## Crystals that contain tin: formation energy and volume per atom

For 12 crystals that contain tin, the formation energy and volume per atom given here were calculated with MACE-MPA-0, using MACE. No calculation enters the mean atomic mass, which is determined by the formula of each crystal.

| crystal | structure | mean atomic mass (u) | formation energy (eV/atom) | volume per atom (Å³) |
|---|---|---|---|---|
| AgAu2Sn | F-43m | 155 | -0.03 | 19.7 |
| Ge4SnPb3 | P-43m | 129 | 0.20 | 31.3 |
| PbSnS2 | Imma | 98 | -0.47 | 26.2 |
| VSn2 | P6_422 | 96 | 0.20 | 19.9 |
| CoSn | P6/mmm | 89 | -0.11 | 16.9 |
| ZnSnAsP | P-4 | 72 | -0.19 | 24.7 |
| Ni6Sn2P | P-62m | 69 | -0.27 | 13.4 |
| Al2Ni7Sn2 | P-6m2 | 64 | -0.27 | 13.6 |
| ScSn3N4 | Pm-3m | 57 | 0.04 | 14.0 |
| CdCuSnO3 | Pmm2 | 57 | -0.97 | 18.4 |
| Sn3C5 | P-43m | 52 | 1.06 | 13.3 |
| Si4GeSnC2 | Pm | 41 | 0.33 | 16.8 |

Crystals with a larger volume per atom tend, on the whole, to have a higher mean atomic mass as well. Si4GeSnC2 and Ni6Sn2P illustrate that the relation is not strict: Si4GeSnC2 has the larger volume per atom of the two (16.8 Å³ against 13.4 Å³), yet the lower mean atomic mass (41 u against 69 u). The same departure is seen for PbSnS2 relative to AgAu2Sn: with 26.2 Å³ against 19.7 Å³, PbSnS2 has the larger volume per atom, and yet its mean atomic mass (98 u) is lower than that of AgAu2Sn (155 u). Whether each of these crystals can actually be synthesized is not shown by such calculations. Some are known only as hypothetical structures.